**Comparison of crystals of space group Cm by calculated volume per atom, Young's modulus and Debye temperature**

Calculations with PET-OMAD-S in UPET 0.3.1 were carried out for 14 crystals of space group Cm. The resulting volume per atom, Young's modulus and Debye temperature are summarized in the table.

| crystal | volume per atom (Å³) | Young's modulus (GPa) | elastic Debye temperature (K) |
|---|---|---|---|
| NaSiGeN3 | 11.412 | 236.42 | 710 |
| Si4GeSnC4 | 13.010 | 263.79 | 682 |
| YScAl4N6 | 11.942 | 200.89 | 657 |
| Al6AsP5 | 20.843 | 106.12 | 481 |
| Si4GeSn2C | 20.631 | 109.37 | 379 |
| InB5Sb5As | 19.209 | 131.91 | 362 |
| Pt3W2Ge | 14.975 | 244.87 | 297 |
| AlGaIn4Sb2P4 | 26.244 | 74.16 | 271 |
| AlGaIn2As4 | 25.500 | 74.74 | 269 |
| CdPbSe2 | 25.198 | 60.87 | 195 |
| Zn2Cd3HgSe6 | 26.219 | 46.53 | 190 |
| BeCd4Te3Se2 | 28.962 | 45.25 | 187 |
| ZnCd6Te6Se | 32.385 | 40.03 | 168 |
| In3SbTe5Se | 29.263 | 28.32 | 135 |

An inverse relation between Debye temperature and volume per atom is seen: the crystals with a higher Debye temperature mostly show a smaller volume per atom. Counter to the trend, Al6AsP5 shows a volume per atom of 20.843 Å³, which is larger than the 14.975 Å³ found for Pt3W2Ge, even though Al6AsP5 has the higher Debye temperature (481 K against 297 K). Likewise, the Debye temperature of AlGaIn4Sb2P4 is higher than that of CdPbSe2 (271 K compared with 195 K), whereas its volume per atom is larger (26.244 Å³ against 25.198 Å³). When the table is divided into the 3 crystals that contain silicon and the others, mean Debye temperatures of 590 K and 292 K are found, respectively. The Debye temperature is highest for NaSiGeN3 (710 K) and lowest for In3SbTe5Se (135 K).

It should be kept in mind that such calculations do not establish whether each of these crystals can be synthesized. Some are known only as computed structures.